The following table contains calculated values of density and volume per atom for 8 crystals of space group P4/mmm. The calculations were carried out in SevenNet 0.13.0 with SevenNet-l3i5. The mean atomic mass is not calculated in the same way as the other columns. It is obtained from the formula alone.

| crystal | density (g/cm³) | mean atomic mass (u) | volume per atom (Å³) |
|---|---|---|---|
| Ca2ZnCdO4 | 5.10 | 40.24 | 13.09 |
| CoRu7 | 11.69 | 95.80 | 13.61 |
| CsInSn2O6 | 6.83 | 58.11 | 14.12 |
| Na2Sn2O5 | 4.72 | 40.38 | 14.20 |
| LaLu2YO6 | 7.49 | 67.38 | 14.94 |
| Mg3Ag2P2Se | 4.80 | 53.70 | 18.56 |
| Mg6TeSe2S3 | 3.58 | 43.96 | 20.38 |
| KCuCl2 | 2.98 | 43.39 | 24.16 |

The largest volume per atom in the table is found for KCuCl2 (24.16 Å³), and the smallest volume per atom for Ca2ZnCdO4 (13.09 Å³). In general, the volume per atom tends to be smaller where the density is higher. This is a tendency, not a strict rule. An exception to this tendency is formed by LaLu2YO6 and Ca2ZnCdO4. The density of LaLu2YO6 is higher (7.49 g/cm³ against 5.10 g/cm³), yet its volume per atom (14.94 Å³) is larger than that of Ca2ZnCdO4 (13.09 Å³). Why is LaLu2YO6 denser than Ca2ZnCdO4 when its atoms occupy more space? The atoms of LaLu2YO6 are heavier on average (67.38 u compared with 40.24 u), and this outweighs the larger volume. When the mean volume per atom is taken separately, 14.09 Å³ is obtained for the 4 crystals that contain oxygen and 19.18 Å³ for the others.